# Computed values of maximum gap near the Fermi level, change in volume per atom and distance to the site's neighbours for bismuth-doped crystals that contain tellurium

Calculations with r2SCAN+rVV10 in the unnamed plane-wave code gave the maximum gap near the Fermi level, change in volume per atom and distance to the site's neighbours of 17 bismuth-doped crystals that contain tellurium, which are collected in this table.

```
crystal      crystal structure                      defect  max. gap near the Fermi level (eV)  change in volume (%)  mean distance to neighbours (Å)
Ge4TeSe2S                   Pm  Bi-doped, cell of 32 atoms                                0.33                   0.3                           2.7968
SnSb2Te4                  R-3m  Bi-doped, cell of 28 atoms                                0.25                   0.4                           3.1528
Ge4TeSeS2                   Pm  Bi-doped, cell of 32 atoms                                0.35                   0.3                           2.7895
SnPb5Te4S2                  Pm  Bi-doped, cell of 24 atoms                                0.38                  -0.4                           3.0764
Sb2Te2Se                  R-3m  Bi-doped, cell of 35 atoms                                0.23                   0.5                           3.0465
Ge4Sb2Te7                 R-3m  Bi-doped, cell of 52 atoms                                0.32                  -0.3                           2.9444
Cd4Te3S                   Pmm2  Bi-doped, cell of 32 atoms                                0.59                   0.3                           2.8145
GeSb2Te3S                  R3m  Bi-doped, cell of 28 atoms                                0.31                   2.3                           2.9854
ZnTe                  wurtzite  Bi-doped, cell of 36 atoms                                1.23                   2.7                           3.0451
Ge2Sb4Te7Se                 Cm  Bi-doped, cell of 28 atoms                                0.32                   0.6                           3.0989
WMo3Te7S                    Cm  Bi-doped, cell of 48 atoms                                0.57                   0.1                           2.8624
Sb2TeSe2                   R3m  Bi-doped, cell of 35 atoms                                0.52                   0.6                           2.9564
In4CuAg3Te8                P-4  Bi-doped, cell of 32 atoms                                0.28                   0.2                           2.7951
WMoTe4                   P-6m2  Bi-doped, cell of 24 atoms                                0.67                   0.2                           2.8613
SnPbTe2                   R-3m  Bi-doped, cell of 28 atoms                                0.41                  -0.5                           3.1623
ScInTe3                 Cmc2_1  Bi-doped, cell of 30 atoms                                0.23                  -0.6                           2.9212
PbTe                 rock salt  Bi-doped, cell of 32 atoms                                0.75                  -0.5                           3.2119
```

The maximum gaps near the Fermi level did not follow the changes in volume per atom in any clear way. A mean change in volume per atom of -0.5 % was found for the 3 crystals that contain lead, compared with 0.5 % for the remaining ones.